The rows hold 6 crystals of three elements. Their band gap and effective hole mass are calculated values, obtained with PBEsol+D3(BJ) in VASP 6.6.1. All crystal structures had been relaxed with r2SCAN+D3(BJ) before these calculations. Unlike the other values, mean atomic mass is taken directly from the formula.

| crystal | band gap (eV) | hole mass (mₑ) | mean atomic mass (u) |
|---|---|---|---|
| H16C11S2 (P-1) | 1.6 | 1.966 | 7.32 |
| H16Se2C11 (P-1) | 1.3 | 1.493 | 10.56 |
| Te2H16C11 (P-1) | 0.3 | 1.141 | 13.91 |
| Ge2CO2 (I-4m2) | 1.5 | 0.615 | 37.85 |
| Al3Ga5Se8 (P3m1) | 1.0 | 0.335 | 66.33 |
| GaInSe2 (P3m1) | 0.4 | 0.173 | 85.62 |

Without exception, a crystal that ranks above another in mean atomic mass ranks below it in effective hole mass. The mean effective hole mass is 1.533 mₑ for the 3 crystals that contain hydrogen, and 0.374 mₑ for the rest.

Band gaps from PBEsol+D3(BJ) are usually smaller than measured ones.